Computed shear modulus, density and formation energy for a set of crystals that contain zirconium

The following table reports calculated shear modulus, density and formation energy for 13 crystals that contain zirconium. The calculations were made with r2SCAN, and the unnamed code was used throughout.

```
crystal             shear modulus (GPa)  density (g/cm³)  formation energy (eV/atom)
ScZrN2 (Pmmn)                    178.33              5.8                       -2.11
Zr2BC (P-3m1)                    109.30              6.2                       -0.66
BaSrZrTiO6 (F-43m)               104.71              5.7                       -3.50
ZrAl6W (P4/mmm)                  100.87              5.7                       -0.34
ZrHf3Si8 (Cm)                     99.20              7.2                       -0.59
ZrTiAl4O10 (Amm2)                 88.59              4.0                       -3.33
Zr2HfC (P6_3/mmc)                 80.20              8.4                       -0.53
MgZrN2 (P3m1)                     74.18              4.7                       -1.52
ZrCuN2 (P3m1)                     68.65              6.4                       -0.69
Zr3Te2Se (Cmcm)                   59.88              7.4                       -1.09
ZrNbSi (P3m1)                     41.97              6.0                       -0.21
ZrSn3S8 (R-3m)                    27.11              4.1                       -0.79
ZrSiO4 (F-43m)                    20.95              2.2                       -3.20
```

Comparison of the shear modulus with the density reveals no consistent tendency in either direction. The shear modulus ranges from 20.95 GPa for ZrSiO4 to 178.33 GPa for ScZrN2.